Crystals of space group R3m that contain arsenic: volume per atom, effective hole mass and minimum direct gap

We look at 9 crystals of space group R3m that contain arsenic. Their volume per atom, effective hole mass and minimum direct gap were calculated with PBE+D3. The code was CP2K. These results say nothing about whether each crystal can be made. Some of them exist only on paper.

| crystal | volume per atom (Å³) | hole mass (mₑ) | minimum direct gap (eV) |
|---|---|---|---|
| Al2In3As4P | 26.032 | 0.09 | 0.3 |
| Al5In2As5P2 | 23.962 | 0.22 | 0.8 |
| Al4As3P | 22.508 | 0.27 | 2.0 |
| Ga2AsP | 21.999 | 0.12 | 0.8 |
| Al2AsP | 21.873 | 0.28 | 2.2 |
| AlBSbAs | 20.977 | 0.21 | 1.2 |
| GaBSbAs | 20.904 | 0.14 | 0.8 |
| Al5B2As5P2 | 19.812 | 0.25 | 0.5 |
| AlBAs2 | 18.509 | 0.22 | 0.5 |

Effective hole mass does not tell us much about volume per atom here. There is no clear pattern. The mean volume per atom is 20.050 Å³ for the 4 crystals that contain boron, and 23.275 Å³ for the others. The volume per atom ranges from 18.509 Å³ for AlBAs2 to 26.032 Å³ for Al2In3As4P.